For 7 crystals of space group P4/mmm that contain nitrogen, the mean nearest-neighbour distance and density were calculated at the MACE-MPA-0+D3(BJ) level using MACE 0.3.16. The results are collected in the following table.

```
crystal   mean nearest-neighbour distance (Å)  density (g/cm³)
Ba2CaSbN                                 2.81            5.098
BaCa2SbN                                 2.71            4.548
Y2InN3                                   2.38            6.620
ScInN2                                   2.28            6.522
Sc2InN3                                  2.24            5.833
ScGaN2                                   2.19            5.619
ScAlN2                                   2.15            4.154
```

Knowing the density of a crystal in this table says little about its mean nearest-neighbour distance. The density ranges from 4.154 g/cm³ for ScAlN2 to 6.620 g/cm³ for Y2InN3.